Calculated lattice parameter a, minimum optical phonon frequency and elastic constant C11 of crystals with the half-Heusler structure

For 11 crystals with the half-Heusler structure, the table reports the lattice parameter a, minimum optical phonon frequency and elastic constant C11 as calculated with PBEsol in Quantum ESPRESSO.

| crystal | a (Å) | min. optical phonon at Γ (cm⁻¹) | C11 (GPa) |
|---|---|---|---|
| AlCuRu | 5.605 | 222 | 180 |
| TiRhAs | 5.828 | 222 | 230 |
| ScRhS | 5.849 | 192 | 169 |
| TaFeSb | 5.885 | 185 | 358 |
| TaGaPt | 5.993 | 174 | 261 |
| HfRhAs | 6.024 | 179 | 228 |
| ZrRhAs | 6.035 | 197 | 230 |
| ZrAlAu | 6.248 | 195 | 191 |
| ZrRuTe | 6.255 | 186 | 251 |
| ZrIrSb | 6.290 | 173 | 258 |
| NaAlGe | 6.307 | 238 | 105 |

- At 238 cm⁻¹, the minimum optical phonon frequency of NaAlGe is the highest in the table. The lowest minimum optical phonon frequency belongs to ZrIrSb, with 173 cm⁻¹.
- As a rule, the elastic constant C11 is lower where the minimum optical phonon frequency is higher, with some exceptions.
- Compared with ScRhS, TiRhAs has a higher minimum optical phonon frequency (222 cm⁻¹ against 192 cm⁻¹) and still an elastic constant C11 that is higher (230 GPa against 169 GPa).